We ran LAK calculations in VASP for 8 crystals of space group P-62m. The table shows the resulting volume per atom and density of states near the Fermi level.

```
crystal   volume per atom (Å³)  DOS within 0.2 eV of the Fermi level (states/eV per atom)
Pd6Si2Ge                 15.28                                                        0.2
Pd2Si                    14.84                                                        0.2
TaAs                     20.54                                                        0.3
ScTi5                    19.06                                                        0.8
TaN                      11.68                                                        0.1
Ge                       20.02                                                        0.5
ScRuGe                   16.68                                                        0.2
Ta2CrN3                  11.14                                                        0.2
```

As a rule, a larger volume per atom comes with a higher density of states near the Fermi level. There may be exceptions. Take TaAs and ScTi5. The volume per atom of TaAs is larger (20.54 Å³ vs. 19.06 Å³), but its density of states near the Fermi level is lower (0.3 states/eV per atom vs. 0.8 states/eV per atom). This goes against the trend.